**Crystals of space group P4/mmm and their computed transverse speed of sound, Poisson's ratio, density and shear modulus**

The table below covers 18 crystals of space group P4/mmm. For each one it gives the transverse speed of sound, Poisson's ratio, density and shear modulus as I computed them with PBEsol in Quantum ESPRESSO 7.5.

\begin{tabular}{lrrrr}
\hline
crystal & transverse speed of sound (km/s) & Poisson's ratio & density (g/cm³) & shear modulus (GPa) \\
\hline
CsRbI2 & 1.13 & 0.30 & 3.7 & 4.8 \\
LaPdPb2 & 1.56 & 0.34 & 10.9 & 26.5 \\
Ta2Cu & 1.98 & 0.36 & 13.5 & 52.9 \\
AgPd & 2.12 & 0.35 & 11.4 & 51.6 \\
KNaCl2 & 2.38 & 0.27 & 2.1 & 11.8 \\
CuRh & 2.44 & 0.37 & 11.0 & 65.6 \\
TiZnIr2 & 2.48 & 0.34 & 14.9 & 91.5 \\
Sr2SbF & 2.50 & 0.22 & 4.6 & 28.6 \\
GeSnS2 & 2.65 & 0.28 & 4.9 & 34.7 \\
FePd3 & 2.65 & 0.33 & 11.2 & 78.7 \\
Al2CuIr & 2.89 & 0.30 & 9.8 & 82.0 \\
Ti2AlRu & 2.89 & 0.35 & 6.3 & 52.3 \\
PtRu & 3.12 & 0.27 & 17.4 & 170.1 \\
VPd & 3.36 & 0.29 & 9.6 & 108.3 \\
TiRu6W & 3.41 & 0.29 & 12.6 & 146.0 \\
Al2NiOs & 3.48 & 0.26 & 9.9 & 120.7 \\
RhRu & 3.99 & 0.24 & 12.6 & 201.0 \\
SrZrAl2O6 & 5.10 & 0.22 & 5.5 & 142.0 \\
\hline
\end{tabular}

As a rough trend, the entries with a higher transverse speed of sound also have a higher shear modulus. One case that doesn't fit is Ti2AlRu compared with TiZnIr2. The transverse speed of sound of Ti2AlRu is 2.89 km/s and that of TiZnIr2 is 2.48 km/s, but the shear modulus of Ti2AlRu (52.3 GPa) is lower than the 91.5 GPa of TiZnIr2.